A table of elastic constant C11, mean nearest-neighbour distance and maximum zone-centre phonon frequency without LO shift for crystals of three elements

For 9 crystals of three elements, the following table gives the elastic constant C11, mean nearest-neighbour distance and maximum zone-centre phonon frequency without LO shift as calculated with PET-OMat-S+D3(BJ) in UPET. The mean atomic mass is not a result of the calculations. It follows directly from the formula.

```
crystal            mean atomic mass (u)  C11 (GPa)  mean nearest-neighbour distance (Å)  max. phonon at Γ, no LO shift (cm⁻¹)
K5Sr2As3 (I4/mmm)                  59.5       35.2                                 3.33                                 156.4
BiSbS2 (P3m1)                      98.7       81.2                                 2.78                                 262.6
Ga3InTe4 (P3m1)                   104.3       65.5                                 2.63                                 272.9
MoTeSe (P6_3mc)                   100.8      162.2                                 2.60                                 325.4
Zn3HgS4 (P3m1)                     65.6      101.5                                 2.35                                 345.0
Cu3SbS3 (R3c)                      58.4       68.2                                 2.27                                 369.8
BaBeTe2 (P3m1)                    100.4       33.6                                 2.66                                 426.7
Y2Sc3N5 (I4/mmm)                   38.3      365.3                                 2.26                                 642.4
Si7SnC8 (R3m)                      25.7      434.2                                 1.89                                 933.5
```

Looking down the elastic constant C11 column, the largest value belongs to Si7SnC8 (434.2 GPa) and the smallest to BaBeTe2 (33.6 GPa). On the whole, crystals with a larger mean nearest-neighbour distance have a lower elastic constant C11, though not every pair follows this. Not all crystals follow this pattern. The mean nearest-neighbour distance is larger for BiSbS2 (2.78 Å) than for Ga3InTe4 (2.63 Å), whereas the elastic constant C11 of BiSbS2 (81.2 GPa) is higher than that of Ga3InTe4 (65.5 GPa).